# Results for point defects in crystals that contain antimony: distance to the site's neighbours, change in volume per atom and maximum gap near the Fermi level

Using VASP with r2SCAN, we computed distance to the site's neighbours, change in volume per atom and maximum gap near the Fermi level for 10 point defects in crystals that contain antimony. The values follow.

| crystal | crystal structure | defect | mean distance to neighbours (Å) | change in volume (%) | max. gap near the Fermi level (eV) |
|---|---|---|---|---|---|
| IrSb3 | Im-3 | Pb-doped, cell of 32 atoms | 2.86 | 0.60 | 0.24 |
| Al3Ga2InSb6 | P3m1 | Cd-doped, cell of 36 atoms | 2.79 | 0.76 | 0.32 |
| AlGaSbAs | Pmm2 | Cd-doped, cell of 32 atoms | 2.69 | 1.00 | 0.43 |
| Al7GaSb4As4 | Cm | 12.5% Sn | 2.63 | -0.01 | 0.54 |
| Al3Sb2As | P3m1 | Se-doped, cell of 36 atoms | 2.58 | -0.68 | 0.78 |
| AlGa2InSb4 | Pmm2 | 25% Ge | 2.58 | -5.24 | 0.41 |
| Al2SbAs | P3m1 | 16.7% Zn | 2.51 | -0.55 | 0.51 |
| Al5Sb2P3 | I-4m2 | 20% Zn | 2.40 | -0.90 | 0.58 |
| B3SbAs2 | P3m1 | Sn-doped, cell of 24 atoms | 2.24 | 2.26 | 0.76 |
| TiNbSbO6 | P-1 | 4.17% N | 2.08 | 0.86 | 1.44 |

Crystals whose maximum gap near the Fermi level is larger tend to have a smaller distance to the site's neighbours. Compared with Al5Sb2P3 with 20% Zn, Se-doped Al3Sb2As has a larger maximum gap near the Fermi level (0.78 eV, 0.58 eV) and still a larger distance to the site's neighbours (2.58 Å, 2.40 Å). Values of maximum gap near the Fermi level run from 0.24 eV (Pb-doped IrSb3) up to 1.44 eV (TiNbSbO6 with 4.17% N). Crystals that contain aluminium (7 in all) average 0.51 eV in maximum gap near the Fermi level, against 0.81 eV for the remaining ones.